This data set lists the change in volume per atom and distance to the site's neighbours of 6 point defects in crystals that contain silicon. All values were calculated with SOGGA in VASP 6.6.1.

```
crystal,crystal structure,defect,change in volume (%),mean distance to neighbours (Å)
CoSi,P2_13,25% Be,-3.103,2.48
Mn3Si,Fm-3m,16.7% Co,-0.964,2.40
Si,Cmcm,"Fe-doped, cell of 36 atoms",-0.812,2.24
HfSiO4,I4_1/amd,"Pd-doped, cell of 48 atoms",-0.126,2.22
SiB3,Imma,"Se-doped, cell of 64 atoms",0.953,2.06
Si3N4,P31c,"Se-doped, cell of 28 atoms",2.878,1.96
```

Without exception, the order of the crystals by change in volume per atom is the inverse of their order by distance to the site's neighbours. Of the crystals listed, CoSi with 25% Be has the smallest change in volume per atom (-3.103 %) and Se-doped Si3N4 the largest (2.878 %).